### Calculated basal-plane Drude plasma energy, density and basal-plane phonon-limited resistivity at 300 K for crystals of space group R-3m

In this exercise we look at 8 crystals of space group R-3m. Their basal-plane Drude plasma energy, density and basal-plane phonon-limited resistivity at 300 K were calculated with PBEsol, using the unnamed plane-wave code, and are listed in the table.

| crystal | basal-plane Drude plasma energy (eV) | density (g/cm³) | basal-plane phonon-limited resistivity at 300 K (μΩ cm) |
|---|---|---|---|
| Ta3C2 | 4.404 | 15.02 | 17.59 |
| Pt | 7.861 | 21.47 | 13.39 |
| Li3Ga2 | 5.899 | 3.63 | 10.49 |
| Li3In2 | 5.796 | 4.51 | 10.09 |
| Li3Al2 | 5.452 | 1.56 | 9.24 |
| Hf2InC | 4.805 | 11.68 | 9.14 |
| Nb2W3 | 7.040 | 15.00 | 4.81 |
| CoPtO2 | 5.690 | 11.76 | 2.56 |

Sorting by basal-plane Drude plasma energy does not bring the density into any recognisable order for this set. Pt has the highest basal-plane Drude plasma energy in the table, 7.861 eV, and Ta3C2 the lowest, 4.404 eV. For Li3Al2 5.452 eV, Li3Ga2 5.899 eV, Li3In2 5.796 eV, where a single element moves down its group, the basal-plane Drude plasma energy shows no steady trend.